VASP 6.6.1 was used with PBEsol to calculate the densities of the 9 crystals of space group P3m1 that contain phosphorus tabulated below. Mean atomic masses are included for reference and are derived from the formulae, not from the calculations.

\begin{tabular}{lrr}
\hline
crystal & density (g/cm³) & mean atomic mass (u) \\
\hline
Al2Ga2SbP3 & 3.80 & 51.0 \\
AlIn2P2N & 4.54 & 55.4 \\
NaPTeSe & 3.49 & 65.1 \\
Al2In2Sb2PN & 4.86 & 71.5 \\
Ga2SbP & 5.02 & 73.0 \\
Al2Ga2Sb3P & 4.61 & 73.7 \\
In4B2Sb3P3 & 5.37 & 78.3 \\
GaInSbP & 5.19 & 84.3 \\
Ta2CrWP4 & 10.47 & 90.2 \\
\hline
\end{tabular}

At 10.47 g/cm³, the density of Ta2CrWP4 is the highest in the table, whereas that of NaPTeSe, at 3.49 g/cm³, is the lowest. There is a broad tendency for a higher density to go with a higher mean atomic mass. The trend does not hold for Al2Ga2SbP3 and NaPTeSe. Although Al2Ga2SbP3 has the higher density of the two (3.80 g/cm³ versus 3.49 g/cm³), its mean atomic mass of 51.0 u is lower than that of NaPTeSe (65.1 u). NaPTeSe is less dense than Al2Ga2SbP3 although its atoms are heavier, because they take up more room: 30.95 Å³ per atom against 22.27 Å³.